For 12 crystals that contain tungsten, the maximum zone-centre phonon frequency without LO shift, transverse speed of sound and bulk modulus were calculated with LDA, using GPAW 26.7.0, and are listed below.

```
crystal	structure	max. phonon at Γ, no LO shift (cm⁻¹)	transverse speed of sound (km/s)	bulk modulus (GPa)
WSiGe	I4mm	375.3	3.9	220
Nb2WMo	P2/m	267.6	2.7	252
TiTaRuW	F-43m	292.7	2.5	261
WO3	ReO3 type	573.7	4.3	261
TaNbW2	F-43m	239.3	2.3	269
TaNbRuW	F-43m	246.8	2.9	275
TaW2Mo	F-43m	232.5	2.8	297
NbW3	P4/mmm	264.3	2.8	299
TaRuWMo	F-43m	233.8	2.8	300
TaRuW2	F-43m	195.4	2.7	308
WMo	CsCl type	184.4	3.1	315
PtW	Pmma	188.1	2.8	341
```

In the table, the transverse speed of sound of WO3 (4.3 km/s) is the highest, and that of TaNbW2 (2.3 km/s) the lowest. In this set, the maximum zone-centre phonon frequency without LO shift does not follow the transverse speed of sound in any clear way.